Lattice parameter b and volume per atom for a set of crystals of space group Immm that contain indium

Calculations with r2SCAN in VASP gave the lattice parameter b and volume per atom of 11 crystals of space group Immm that contain indium, which are listed here. The column of mean atomic mass follows from composition alone.

\begin{tabular}{lrrr}
\hline
crystal & b (Å) & mean atomic mass (u) & volume per atom (Å³) \\
\hline
InTe & 4.4840 & 121 & 30.1 \\
InSb & 5.5854 & 118 & 27.5 \\
GaIn2Te3 & 6.2026 & 114 & 28.7 \\
Ba3Al2In2 & 5.2537 & 99 & 37.3 \\
AlGaIn2Te3Se & 6.0358 & 99 & 26.8 \\
GaIn2Se3 & 5.8879 & 89 & 24.0 \\
Al2GaInTe3Se & 5.9062 & 88 & 25.2 \\
GaIn2S3 & 5.6627 & 66 & 21.3 \\
ScIn2N3 & 4.6511 & 53 & 12.3 \\
Y2Sc2InN5 & 4.7109 & 45 & 13.0 \\
Sc3In2N5 & 4.5787 & 43 & 12.0 \\
\hline
\end{tabular}

The volume per atom is mostly larger where the mean atomic mass is higher, though not in every case. The tendency does not hold for InSb and Ba3Al2In2. The mean atomic mass of InSb is higher, 118 u against 99 u, but its volume per atom, 27.5 Å³, is smaller than that of Ba3Al2In2, 37.3 Å³. Moving down the group in the series GaIn2S3 21.3 Å³, GaIn2Se3 24.0 Å³, GaIn2Te3 28.7 Å³, the volume per atom grows at each step.